Here are net spin moment per atom and Fermi velocity for 10 crystals that contain platinum. The calculations used PBEsol and were carried out in VASP.

```
crystal,structure,net moment per atom (μB),mean Fermi velocity (×10⁵ m/s)
MnFePt2,I-4m2,0.123,3.1
CoPtMo2,P3m1,0.156,3.3
CoNi2Pt,Cmmm,0.835,2.5
VPt,CsCl type,0.929,3.1
FePd2Pt,F-43m,0.987,3.0
Co2PdPt,C2/m,1.060,3.2
MnGaPt,half-Heusler,1.239,3.0
MnCoNiPt,Pmm2,1.497,2.3
FeCoPt,Imm2,1.574,2.7
Eu2AuPt,Heusler,3.450,2.2
```

Crystals with a higher Fermi velocity mostly have a smaller net spin moment per atom. Compare Co2PdPt with CoNi2Pt. The Fermi velocity of Co2PdPt, 3.2 ×10⁵ m/s, is higher than the 2.5 ×10⁵ m/s of CoNi2Pt. The net spin moment per atom of Co2PdPt, 1.060 μB, is larger than the 0.835 μB of CoNi2Pt. This goes against the tendency. The net spin moment per atom ranges from 0.123 μB for MnFePt2 to 3.450 μB for Eu2AuPt.